## Calculated minimum direct gap, mean nearest-neighbour distance and density of crystals that contain titanium

Below are the minimum direct gap, mean nearest-neighbour distance and density of 7 crystals that contain titanium. All values were calculated with GFN1-xTB in tblite.

| crystal | minimum direct gap (eV) | mean nearest-neighbour distance (Å) | density (g/cm³) |
|---|---|---|---|
| TiSi3C4 (P-4m2) | 0.92 | 1.92 | 3.30 |
| TiSi5C6 (P31m) | 1.10 | 1.93 | 3.17 |
| TiSi5N8 (I-4) | 1.37 | 1.77 | 3.43 |
| ZrTi3S8 (C222) | 0.43 | 2.36 | 3.31 |
| ZrHfTi2S8 (Cmm2) | 0.32 | 2.41 | 4.23 |
| TiS2 (Fd-3m) | 0.28 | 2.36 | 3.30 |
| TiSi2N4 (I-42d) | 1.09 | 1.76 | 3.68 |

- On the whole, the mean nearest-neighbour distance fell as the minimum direct gap rose, though not in every case.
- One exception was TiSi5C6: its minimum direct gap was larger than that of TiSi3C4 (1.10 eV against 0.92 eV), yet its mean nearest-neighbour distance was larger (1.93 Å against 1.92 Å).
- The smallest mean nearest-neighbour distance in the table belonged to TiSi2N4 (1.76 Å), the largest to ZrHfTi2S8 (2.41 Å).